**Crystals of space group F-43m: calculated elastic constant C12, mean nearest-neighbour distance and Poisson's ratio**

For 6 crystals of space group F-43m, we calculated the elastic constant C12, mean nearest-neighbour distance and Poisson's ratio using PBE as implemented in Quantum ESPRESSO 7.5, and the results are collected here.

| crystal | C12 (GPa) | mean nearest-neighbour distance (Å) | Poisson's ratio |
|---|---|---|---|
| CsRbSnI6 | 6 | 3.2019 | 0.3003 |
| CsRbHfCl6 | 6 | 2.7506 | 0.2813 |
| Be5Pd | 55 | 2.2350 | 0.1621 |
| Be5Pt | 55 | 2.2269 | 0.1381 |
| KAgSnF6 | 24 | 2.1793 | 0.3960 |
| SiPbO4 | 80 | 1.6889 | 0.4633 |

Among these crystals, CsRbSnI6 has the largest mean nearest-neighbour distance (3.2019 Å) and SiPbO4 the smallest (1.6889 Å). As a general tendency, the elastic constant C12 is lower in crystals whose mean nearest-neighbour distance is larger. An exception appears for Be5Pd and KAgSnF6, where Be5Pd has the larger mean nearest-neighbour distance (2.2350 Å against 2.1793 Å) but a higher elastic constant C12 (55 GPa against 24 GPa).